# Crystals of space group P-62m that contain silicon: lattice parameter a and formation energy

The table gives calculated values of the lattice parameter a and formation energy for 8 crystals of space group P-62m that contain silicon. The calculations were done in SIESTA with PBE.

```
crystal   a (Å)  formation energy (eV/atom)
Ta6Si2B  6.9373                     -0.4634
Ti6Si2B  6.7984                     -0.6796
Ni6Si2B  6.1297                     -0.5018
YAgSi    7.0686                     -0.6361
LiYSi    7.0271                     -0.6389
YZnSi    6.9849                     -0.5634
Ga6Si2B  7.0035                      0.3260
Li6Si2B  7.4048                      0.0468
```

For this set of crystals, the lattice parameter a does not follow the formation energy in any obvious way.